Crystals of space group R3m that contain sulfur and their elastic constant C33, entropy at 298 K, Grüneisen parameter and linear thermal expansion coefficient at 300 K

This table covers 9 crystals of space group R3m that contain sulfur. Their elastic constant C33, entropy at 298 K, Grüneisen parameter and linear thermal expansion coefficient at 300 K were calculated with PET-OMAD-S using UPET.

| crystal | C33 (GPa) | entropy at 298 K (J/(K·mol of atoms)) | Grüneisen parameter at 300 K | linear thermal expansion at 300 K (×10⁻⁶/K) |
|---|---|---|---|---|
| GeSnSeS | 52.92 | 41 | 1.53 | 20.3 |
| SnPbSeS | 67.30 | 47 | 2.37 | 23.4 |
| Cd2TeS | 79.86 | 42 | 0.77 | 7.3 |
| MgHgS2 | 83.09 | 35 | 0.15 | 1.4 |
| MgCdS2 | 90.84 | 31 | 0.55 | 5.0 |
| CdZnS2 | 121.62 | 33 | 0.64 | 5.6 |
| BeHgS2 | 160.97 | 30 | 0.66 | 6.3 |
| ZnBeS2 | 174.45 | 22 | 0.78 | 6.4 |
| NiS | 216.93 | 25 | 1.58 | 10.3 |

In this set the elastic constant C33 is highest for NiS (216.93 GPa) and lowest for GeSnSeS (52.92 GPa). Crystals with a higher entropy at 298 K tend to have a lower elastic constant C33. SnPbSeS runs against this tendency: its entropy at 298 K of 47 J/(K·mol of atoms) is higher than that of GeSnSeS (41 J/(K·mol of atoms)), yet its elastic constant C33, 67.30 GPa, is higher than the 52.92 GPa of GeSnSeS.